Listed are 9 crystals of space group R3c that contain oxygen with their effective hole mass and formation energy, all computed at the PBE level in GPAW.

```
crystal  hole mass (mₑ)  formation energy (eV/atom)
CrCoO3             3.51                      -1.465
TiRuO3             0.83                      -1.966
AlFeO3             2.48                      -1.987
AlBiO3             1.88                      -2.030
AlInO3             2.67                      -2.194
ZrCoO3             4.52                      -2.248
ScInO3             1.89                      -2.507
MgSiO3             1.82                      -2.541
MgTiO3             2.06                      -2.918
```

CrCoO3 has the highest formation energy in the table (-1.465 eV/atom), MgTiO3 the lowest formation energy (-2.918 eV/atom). The effective hole mass and the formation energy show no clear relation in this table.